**Table of density of states near the Fermi level, distance to the site's neighbours and change in volume per atom for cadmium-doped crystals**

Below are 13 cadmium-doped crystals. For each, the density of states near the Fermi level, distance to the site's neighbours and change in volume per atom are given. The values come from r2SCAN+SOC calculations in the unnamed code.

| crystal | crystal structure | defect | DOS within 0.4 eV of the Fermi level (states/eV per atom) | mean distance to neighbours (Å) | change in volume (%) |
|---|---|---|---|---|---|
| Ti3In | P6_3/mmc | Cd-doped, cell of 24 atoms | 1.170 | 2.94 | -0.2 |
| LiNi2P2 | I4/mmm | Cd-doped, cell of 25 atoms | 0.477 | 2.93 | 1.9 |
| Ti3Au | Pm-3n | Cd-doped, cell of 64 atoms | 0.972 | 2.88 | 0.4 |
| ScInPdPt | F-43m | Cd-doped, cell of 32 atoms | 0.464 | 2.84 | -0.1 |
| Mg2TaPt3 | P4/mmm | Cd-doped, cell of 24 atoms | 0.417 | 2.84 | 1.0 |
| InRh | CsCl type | Cd-doped, cell of 32 atoms | 0.448 | 2.81 | -0.1 |
| CuAu | P4/mmm | Cd-doped, cell of 32 atoms | 0.281 | 2.77 | 0.4 |
| Ta2Si | I4/mcm | Cd-doped, cell of 24 atoms | 0.519 | 2.70 | 2.2 |
| Sc2AlSi2 | P4/mbm | Cd-doped, cell of 30 atoms | 0.333 | 2.69 | 1.1 |
| TiAlCu2 | Heusler | Cd-doped, cell of 32 atoms | 0.400 | 2.67 | 1.0 |
| AlCo | CsCl type | Cd-doped, cell of 32 atoms | 0.401 | 2.53 | 1.9 |
| WN | WC type | Cd-doped, cell of 36 atoms | 0.382 | 2.34 | 1.9 |
| TaC | rock salt | Cd-doped, cell of 54 atoms | 0.271 | 2.33 | 0.8 |

As a rule, the distance to the site's neighbours is larger where the density of states near the Fermi level is higher. The rule is not strict. Not every pair fits. For Cd-doped AlCo the density of states near the Fermi level is 0.401 states/eV per atom and the distance to the site's neighbours is 2.53 Å. For Cd-doped CuAu they are 0.281 states/eV per atom and 2.77 Å. The distance to the site's neighbours of Cd-doped AlCo is smaller, although its density of states near the Fermi level is higher. The largest distance to the site's neighbours belongs to Cd-doped Ti3In, at 2.94 Å. The smallest distance to the site's neighbours belongs to Cd-doped TaC, at 2.33 Å. For the 3 crystals that contain indium, the distance to the site's neighbours averages 2.86 Å. The remaining crystals average 2.67 Å.